Results for sheets that contain sulfur: electron affinity, ionisation energy and band gap

We calculated electron affinity, ionisation energy and band gap for 7 sheets that contain sulfur. All values come from PBE0@PBE calculations carried out in GPAW. All crystals were first relaxed with r2SCAN+D3(BJ), and the calculations were then performed on the relaxed structures.

```
crystal          form  electron affinity (eV)  ionisation energy (eV)  band gap (eV)
WSeS         2 layers                     2.8                     5.1           2.36
GaS      single layer                     3.1                     7.1           3.96
Pd3P2S8      2 layers                     4.1                     7.7           3.57
InS          4 layers                     4.2                     6.7           2.42
Hf2Se3S      2 layers                     4.4                     6.5           2.06
HfS2         3 layers                     4.5                     7.3           2.79
GeSn3S8      2 layers                     4.8                     7.6           2.70
```

The largest band gap in the table belongs to GaS (3.96 eV), the smallest to Hf2Se3S (2.06 eV). There is a general tendency for a larger band gap to go with a higher ionisation energy. The tendency does not hold for GaS and GeSn3S8. Although the band gap of GaS is larger (3.96 eV compared with 2.70 eV), its ionisation energy of 7.1 eV is lower than the 7.6 eV of GeSn3S8.